## Calculated change in volume per atom and distance to the site's neighbours for gallium-doped crystals that contain carbon

This table gathers the change in volume per atom and distance to the site's neighbours of 10 gallium-doped crystals that contain carbon, all computed at the PBEsol level with the unnamed plane-wave code.

| crystal | crystal structure | defect | change in volume (%) | mean distance to neighbours (Å) |
|---|---|---|---|---|
| C | P6_3/mmc | Ga-doped, cell of 72 atoms | 2.6 | 1.7984 |
| SrB2C2 | I4/mcm | Ga-doped, cell of 40 atoms | 3.1 | 1.8442 |
| WSi4C5 | R3m | Ga-doped, cell of 40 atoms | 1.0 | 2.0070 |
| Si4PbC5 | R3m | Ga-doped, cell of 40 atoms | 0.7 | 2.0277 |
| WSiC2 | R3m | Ga-doped, cell of 28 atoms | 1.4 | 2.0426 |
| HfSiC2 | P6_3mc | Ga-doped, +0.8% biaxial strain in the (0001) plane, cell of 32 atoms | 0.3 | 2.0880 |
| Si4GeC3 | Pm | Ga-doped, cell of 32 atoms | 0.9 | 2.1075 |
| Si4GeSnC4 | I-4 | Ga-doped, cell of 40 atoms | 0.2 | 2.2897 |
| Si5Ge5C2 | Pm | Ga-doped, cell of 48 atoms | −0.1 | 2.3308 |
| Ti4HgPbC2 | P-6m2 | Ga-doped, cell of 32 atoms | −1.6 | 3.0272 |

The spread in change in volume per atom is bounded by Ga-doped Ti4HgPbC2, at −1.6 %, and Ga-doped SrB2C2, at 3.1 %. The table points to an inverse tendency: the change in volume per atom mostly declines as the distance to the site's neighbours grows. One departure from the rule concerns Ga-doped SrB2C2 and Ga-doped C. Although Ga-doped SrB2C2 has the larger distance to the site's neighbours (1.8442 Å, compared with 1.7984 Å), its change in volume per atom of 3.1 % is larger than the 2.6 % of Ga-doped C.